Below are 9 crystals of 5 elements. For each, the band gap, density and mean nearest-neighbour distance were calculated. The calculations used AM05 in SIESTA 5.4.2.

<table>
<tr><th>crystal</th><th>structure</th><th>band gap (eV)</th><th>density (g/cm³)</th><th>mean nearest-neighbour distance (Å)</th></tr>
<tr><td>TaNb2SbC2S2</td><td>Pmm2</td><td>0.000</td><td>7.980</td><td>2.34</td></tr>
<tr><td>Ti2TaNbSi2Ge2</td><td>Pmm2</td><td>0.000</td><td>7.579</td><td>2.68</td></tr>
<tr><td>Rb2Au6P2IBr</td><td>P3m1</td><td>0.193</td><td>7.376</td><td>2.61</td></tr>
<tr><td>MgHfTiPbO6</td><td>F-43m</td><td>1.862</td><td>7.286</td><td>2.12</td></tr>
<tr><td>LaScAlBiO6</td><td>R3</td><td>2.415</td><td>6.538</td><td>2.04</td></tr>
<tr><td>BaSrNiMoO6</td><td>F-43m</td><td>0.483</td><td>6.342</td><td>2.11</td></tr>
<tr><td>ZrHfTiSiSe8</td><td>I-4</td><td>0.196</td><td>6.125</td><td>2.46</td></tr>
<tr><td>ZrHfTiMoSi8</td><td>P2</td><td>0.000</td><td>6.043</td><td>2.54</td></tr>
<tr><td>Al2GaIn5Sb2P6</td><td>Pm</td><td>0.000</td><td>4.496</td><td>2.51</td></tr>
</table>

The mean nearest-neighbour distance is almost equal for MgHfTiPbO6 (2.12 Å) and BaSrNiMoO6 (2.11 Å). The band gap is not: 1.862 eV for MgHfTiPbO6, 0.483 eV for BaSrNiMoO6. The band gap tends to fall as the mean nearest-neighbour distance rises. It is mostly smaller where the mean nearest-neighbour distance is larger.

Check Rb2Au6P2IBr and TaNb2SbC2S2 for yourself. Rb2Au6P2IBr has the larger mean nearest-neighbour distance (2.61 Å, against 2.34 Å for TaNb2SbC2S2), yet its band gap (0.193 eV) is larger than that of TaNb2SbC2S2 (0.000 eV). Of the crystals listed, 3 contain oxygen. Their band gap averages 1.587 eV, against 0.065 eV for the others.

Band gaps from AM05 usually fall short of measured ones.